Here we list density of states near the Fermi level and Fermi velocity for 6 crystals with the fcc structure. The calculations used WC and were run in Elk 10.4.9. Structure relaxation was done with PBE prior to the calculations listed here.

```
crystal,DOS within 0.2 eV of the Fermi level (states/eV per atom),mean Fermi velocity (×10⁵ m/s)
Ag,0.28,13.825
Au,0.29,13.144
Cu,0.31,10.729
Ir,0.94,7.755
Co,1.19,3.699
Ni,1.69,2.806
```

Sorted by Fermi velocity, the crystals are in exactly the reverse order of their density of states near the Fermi level. There are no exceptions.